For 10 crystals of space group P3m1, the minimum direct gaps were calculated with PBEsol, using GPAW. The values are collected below. All structures used here come from an earlier relaxation with PBE. Unlike the other columns, the mean atomic mass comes from the formula, not from the calculations.

| crystal | minimum direct gap (eV) | mean atomic mass (u) |
|---|---|---|
| InSbSe2 | 1.029 | 99 |
| ZnCdSe2 | 0.514 | 84 |
| MgZn3Te2S2 | 0.408 | 67 |
| Zn2CdS3 | 1.247 | 57 |
| Y3Al2InN6 | 1.145 | 43 |
| AlGa2P3 | 1.737 | 43 |
| Al2GaP3 | 1.950 | 36 |
| Mg3SeS2 | 2.379 | 36 |
| Y2Sc3AlN6 | 1.694 | 35 |
| ScGa2B3N6 | 2.412 | 25 |

- As a tendency, the crystals with the larger minimum direct gaps are those with the lower mean atomic masses, with some exceptions.
- One case against the tendency: InSbSe2 has a minimum direct gap of 1.029 eV and MgZn3Te2S2 one of 0.408 eV, but the mean atomic mass of InSbSe2 (99 u) is higher than that of MgZn3Te2S2 (67 u).
- The 3 crystals that contain zinc have a mean minimum direct gap of 0.723 eV, the others one of 1.764 eV.
- Of the crystals in the table, ScGa2B3N6 has the largest minimum direct gap, 2.412 eV, and MgZn3Te2S2 the smallest, 0.408 eV.